Using UPET 0.3.1 at the PET-OMAD-S level, we computed the minimum optical phonon frequency and maximum zone-centre phonon frequency without LO shift of 12 crystals that contain germanium. The table collects these results. The column with the mean atomic mass comes straight from the formula, not from the calculations.

```
crystal            mean atomic mass (u)  min. optical phonon at Γ (cm⁻¹)  max. phonon at Γ, no LO shift (cm⁻¹)
Zn2WGeO6 (R3)                     48.32                               64                                   846
Ga2GeS4 (I-4m2)                   48.62                             -137                                   346
ZrSi3Ge3C (P3m1)                  50.67                               54                                   703
HfSi3Ge2C2 (P3m1)                 54.00                             -109                                   794
NaGe2 (CdI2 type)                 56.08                              121                                   244
Ag2Ge2O3 (R-3m)                   58.43                             -144                                   663
TiVGe2 (Pmm2)                     61.02                               91                                   349
LaScGe (I4/mmm)                   85.50                               75                                   226
Ta2W2Si5Ge3 (Pm)                  90.66                              111                                   356
CdCu2GeTe4 (I-4)                 102.82                               45                                   202
W2Ge3 (I4/mmm)                   117.11                               84                                   219
GeSn2Pb (P3m1)                   129.31                               20                                   198
```

The maximum zone-centre phonon frequency without LO shift is highest for Zn2WGeO6, at 846 cm⁻¹, and lowest for GeSn2Pb, at 198 cm⁻¹. In most cases, the crystal with the higher mean atomic mass has the lower maximum zone-centre phonon frequency without LO shift. The tendency does not hold for Ag2Ge2O3 and Ga2GeS4. The mean atomic mass of Ag2Ge2O3 is higher, 58.43 u against 48.62 u, but its maximum zone-centre phonon frequency without LO shift, 663 cm⁻¹, is higher than that of Ga2GeS4, 346 cm⁻¹. If we take only the 3 crystals that contain silicon, we find a mean maximum zone-centre phonon frequency without LO shift of 618 cm⁻¹, compared with 366 cm⁻¹ for all others. Although Zn2WGeO6 and Ga2GeS4 agree closely in mean atomic mass (48.32 u and 48.62 u), the maximum zone-centre phonon frequency without LO shift of Zn2WGeO6 is 846 cm⁻¹ and that of Ga2GeS4 is 346 cm⁻¹.

Before using a structure, check its phonon table. Any negative frequency there is an imaginary frequency, so the structure would not be stable in the form shown.